Calculated volume per atom and maximum atomic spin moment for 6 crystals that contain titanium. Method optB88-vdW, program VASP 6.6.1. The mean atomic mass column comes from the formula, not from the calculations.

| crystal | volume per atom (Å³) | max. spin moment of an atom (μB) | mean atomic mass (u) |
|---|---|---|---|
| TiAg (I4_1/amd) | 17.26 | 1.089 | 78 |
| Ti3Ag5 (Amm2) | 17.26 | 1.096 | 85 |
| Ti2Co3Pt3 (R-3m) | 13.68 | 1.078 | 107 |
| TiCu3 (Cu3Au type) | 13.47 | 0.744 | 60 |
| TiCrC (P3m1) | 11.22 | 0.397 | 37 |
| TiNbN2 (P-6m2) | 10.52 | 0.483 | 42 |

Of all entries, Ti3Ag5 has the largest maximum atomic spin moment and TiCrC the smallest (1.096 μB and 0.397 μB). In most rows a larger volume per atom goes with a larger maximum atomic spin moment.

TiCrC vs TiNbN2: the volume per atom of TiCrC is larger (11.22 Å³ vs 10.52 Å³), its maximum atomic spin moment smaller (0.397 μB vs 0.483 μB). Contrary to the trend. Ti2Co3Pt3 and TiCu3: nearly equal volume per atom (13.68 Å³, 13.47 Å³), clearly different maximum atomic spin moment (1.078 μB, 0.744 μB).